### Computed surface energy, work function and density of states near the Fermi level for films that contain lithium

Calculations with PBE, carried out in VASP, provide the surface energy, work function and density of states near the Fermi level of the 9 films that contain lithium listed in the table below.

```
crystal        crystal structure    film  surface energy (J/m²)  work function (eV)  DOS within 0.2 eV of the Fermi level (states/eV per atom)
LiO2(001)                   Pnnm   6.6 Å                   0.36                4.85                                                      0.797
Li2LuMg(110)             Heusler  10.0 Å                   0.70                3.22                                                      0.974
Li2Ag5(100)                 C2/m  14.6 Å                   0.72                3.90                                                      0.279
LiBC5(010)                  Amm2  15.3 Å                   3.16                5.18                                                      0.014
LiAg(10-10)                 R-3m   4.2 Å                   0.72                3.60                                                      0.407
Ca2LiMg(110)             Heusler   8.4 Å                   0.51                2.91                                                      0.988
LiNi2Sn(110)             Heusler  10.6 Å                   1.01                4.11                                                      0.664
LiPd2Sb(110)             Heusler   4.5 Å                   0.64                3.88                                                      0.491
LiZrTa(10-10)           P6_3/mmc   4.1 Å                   1.28                3.04                                                      1.233
```

A tendency can be observed for the work function to be smaller in crystals whose density of states near the Fermi level is higher, though not without exceptions. LiO2(001) departs from this tendency: its density of states near the Fermi level is higher than that of LiAg(10-10) (0.797 states/eV per atom against 0.407 states/eV per atom), yet its work function is larger (4.85 eV against 3.60 eV). Of the crystals in the table, LiZrTa(10-10) has the highest density of states near the Fermi level (1.233 states/eV per atom) and LiBC5(010) the lowest (0.014 states/eV per atom).